None of the numbers in this table were measured. They are the effective electron mass, effective hole mass and band gap of 8 crystals that contain selenium, computed with PBE+D3(BJ) in GPAW with local orbitals. Only the mean atomic mass does not come from the calculations, since it is determined by the formula.

```
crystal,electron mass (mₑ),mean atomic mass (u),hole mass (mₑ),band gap (eV)
BiSbTeSe2 (R3m),0.1,123,0.12,0.39
Sb2TeSeS (R3m),0.1,96,0.17,0.40
InBi2SbTeSe5 (Cm),0.3,118,0.20,0.36
In2SeS (R3m),0.1,85,0.21,0.55
Ga3InSe4 (P1),0.2,80,0.25,0.67
Ga3Te2Se (Cm),0.2,91,0.34,0.79
SnSeS (P2_1/m),0.3,77,0.50,0.67
Sb4Se5S (Pmn2_1),0.4,91,0.87,0.82
```

The band gap and the effective hole mass are broadly linked, in that crystals with a larger band gap mostly show a larger effective hole mass. Compare BiSbTeSe2 and InBi2SbTeSe5: the band gap is larger for BiSbTeSe2 (0.39 eV, against 0.36 eV), while the effective hole mass is smaller (0.12 mₑ, against 0.20 mₑ). The 4 crystals that contain tellurium have a mean band gap of 0.48 eV, while the rest average 0.68 eV. The band gap ranges from 0.36 eV for InBi2SbTeSe5 up to 0.82 eV for Sb4Se5S.